## Maximum shift of a host atom and defect formation energy of point defects in crystals that contain gallium from calculation

The maximum shift of a host atom and defect formation energy in this table belong to 10 point defects in crystals that contain gallium and result from calculations with PBE in VASP.

| crystal | crystal structure | defect | max. shift of a host atom (Å) | defect formation energy (eV) |
|---|---|---|---|---|
| AlGaIn2O6 | R3 | Ga-on-Al antisite, cell of 40 atoms | 0.1 | 2.933 |
| GaIn3N4 | Pm | In-on-Ga antisite (site 2 of 2), cell of 32 atoms | 0.2 | 0.959 |
| CaGa2P2 | P6_3/mmc | P vacancy, cell of 29 atoms | 0.2 | 2.826 |
| GaIn2As2N | P3m1 | N-on-As antisite (next to 4 In), cell of 24 atoms | 0.3 | 0.856 |
| Ga4In3As7 | R3m | Ga-on-In antisite (site 2 of 3), cell of 42 atoms | 0.2 | −0.313 |
| AlGaInP3 | Cm | Al-on-P antisite (next to 2 Al, 1 Ga and 1 In), cell of 36 atoms | 0.2 | 3.522 |
| Ga2InN3 | P3m1 | Ga vacancy (site 4 of 4), cell of 35 atoms | 0.4 | 6.520 |
| YScGaN3 | P3m1 | N vacancy (next to 3 Ga and 3 Y), −3% biaxial strain in the (0001) plane, cell of 23 atoms | 0.1 | 2.182 |
| GaInP2 | P-4m2 | Ga-on-P antisite, cell of 32 atoms | 0.2 | 2.161 |
| AlGaSbP | R3m | Sb-on-Ga antisite, cell of 28 atoms | 0.3 | 1.398 |

Of all entries, the Ga vacancy in Ga2InN3 shows the highest defect formation energy (6.520 eV) and the Ga-on-In antisite in Ga4In3As7 the lowest (−0.313 eV). If you sort by maximum shift of a host atom, the defect formation energies come out with no clear pattern.

All defects are neutral, and their energies refer to atoms exchanged with the pure elements.